Here are the calculated mean nearest-neighbour distance, band gap and density of 8 crystals that contain oxygen. Method: PBEsol, run in Quantum ESPRESSO 7.5.

\begin{tabular}{lrrrr}
\hline
crystal & structure & mean nearest-neighbour distance (Å) & band gap (eV) & density (g/cm³) \\
\hline
Hf2TiN2O & I4/mmm & 2.174 & 0.00 & 11.50 \\
GeC2O6 & C222 & 1.422 & 4.31 & 3.39 \\
Ba2Zn3As2O2 & I4/mmm & 2.431 & 0.21 & 6.45 \\
YSc3B4O12 & R32 & 1.531 & 4.60 & 3.56 \\
TiFeO3 & R3c & 1.922 & 0.00 & 4.99 \\
BaAl2SnO6 & I-42m & 2.022 & 0.85 & 6.16 \\
HfTiSi2O8 & Imm2 & 1.800 & 1.85 & 5.89 \\
BaSeO4 & F-43m & 1.895 & 3.48 & 4.33 \\
\hline
\end{tabular}

The mean band gap is 0.62 eV for the 3 crystals that contain titanium and 2.69 eV for the rest. A larger band gap tends to go with a smaller mean nearest-neighbour distance. Ba2Zn3As2O2 is an exception. Its band gap is larger than that of TiFeO3 (0.21 eV against 0.00 eV), but its mean nearest-neighbour distance is larger (2.431 Å against 1.922 Å). Not all of these crystals may be possible to make. Some are known only from calculations.